### Crystals of space group P3m1: minimum direct gap and mean nearest-neighbour distance

In this exercise we examine 10 crystals of space group P3m1. The table reports their minimum direct gap and mean nearest-neighbour distance, each calculated with PW91 as implemented in VASP.

| crystal | minimum direct gap (eV) | mean nearest-neighbour distance (Å) |
|---|---|---|
| BaGeCO | 1.08 | 2.11 |
| Mg2Zn2SeS3 | 1.86 | 2.41 |
| LaAgSO | 0.17 | 2.42 |
| AlGa2As2P | 0.76 | 2.43 |
| SiC | 2.89 | 1.90 |
| SiSn | 0.29 | 2.63 |
| ZrHfTiO6 | 1.92 | 2.13 |
| Si3Ge5 | 0.29 | 2.42 |
| Zn3TeSeS | 0.33 | 2.45 |
| LaYO3 | 4.43 | 2.33 |

A larger minimum direct gap is generally accompanied by a smaller mean nearest-neighbour distance in this table. The tendency does not hold in every case. Compare Zn3TeSeS and LaAgSO: the former has the larger minimum direct gap (0.33 eV against 0.17 eV), but its mean nearest-neighbour distance is larger (2.45 Å against 2.42 Å).

The tendency also fails for LaYO3 compared with BaGeCO. The minimum direct gap of LaYO3 is larger, 4.43 eV as opposed to 1.08 eV, yet LaYO3 has the larger mean nearest-neighbour distance, 2.33 Å as against 2.11 Å. The minimum direct gap is largest for LaYO3, which reaches 4.43 eV, and smallest for LaAgSO, which has 0.17 eV.